This memo covers 9 crystals of space group P3m1. Their maximum zone-centre phonon frequency without LO shift, mean nearest-neighbour distance and formation energy were calculated with MACE using MACE-MPA-0, and the results are tabulated below.

\begin{tabular}{lrrr}
\hline
crystal & max. phonon at Γ, no LO shift (cm⁻¹) & mean nearest-neighbour distance (Å) & formation energy (eV/atom) \\
\hline
HfSiSnC & 712.97 & 2.25 & 0.333 \\
In4Co3Au & 201.45 & 2.62 & 0.258 \\
Al3In3Sb4N2 & 632.38 & 2.41 & 0.092 \\
MnNiPt & 247.61 & 2.55 & -0.069 \\
MnCoTeSe & 173.85 & 2.58 & -0.165 \\
ZnCdTe2 & 155.72 & 2.74 & -0.476 \\
InAlN2 & 706.33 & 1.96 & -0.604 \\
MgZn3S4 & 361.27 & 2.37 & -0.956 \\
SrCeO3 & 492.34 & 2.31 & -3.269 \\
\hline
\end{tabular}

- Of the crystals listed, HfSiSnC has the highest maximum zone-centre phonon frequency without LO shift (712.97 cm⁻¹) and ZnCdTe2 the lowest (155.72 cm⁻¹).
- The data suggest that the maximum zone-centre phonon frequency without LO shift is generally lower for crystals with a larger mean nearest-neighbour distance.
- This does not hold for every pair. HfSiSnC has the larger mean nearest-neighbour distance (2.25 Å against 1.96 Å for InAlN2), yet its maximum zone-centre phonon frequency without LO shift is higher: 712.97 cm⁻¹ against 706.33 cm⁻¹.